The following table gathers calculated effective electron mass and density for 13 crystals of space group Cm. The calculations were performed in VASP at the PBE level.

| crystal | electron mass (mₑ) | density (g/cm³) |
|---|---|---|
| AlGaIn4P6 | 0.078 | 4.199 |
| Be3Cd5Te8 | 0.112 | 5.463 |
| YScIn2N4 | 0.144 | 6.639 |
| MgCdSeS | 0.174 | 3.896 |
| Al2Ga2InN5 | 0.185 | 5.219 |
| ScAl2GaIn2N6 | 0.206 | 5.088 |
| Al2InN3 | 0.217 | 4.768 |
| Al7InP4N4 | 0.222 | 3.213 |
| YAl3PN3 | 0.341 | 3.524 |
| Al2B3P2N3 | 0.455 | 3.096 |
| TaNbN2 | 0.482 | 11.553 |
| Zr2HfTiO8 | 1.024 | 5.397 |
| TaNbAl2O8 | 1.553 | 5.228 |

Of the crystals in the table, TaNbAl2O8 has the largest effective electron mass, at 1.553 mₑ, and AlGaIn4P6 the smallest, at 0.078 mₑ. No evident connection between the density and the effective electron mass emerges from these values. If one separates the 6 crystals that contain indium from the others, the mean effective electron mass is 0.175 mₑ in the first group and 0.592 mₑ in the second. With densities of 5.463 g/cm³ and 5.397 g/cm³, Be3Cd5Te8 and Zr2HfTiO8 are hardly distinguishable in this respect, yet the effective electron mass is 0.112 mₑ for the one and 1.024 mₑ for the other.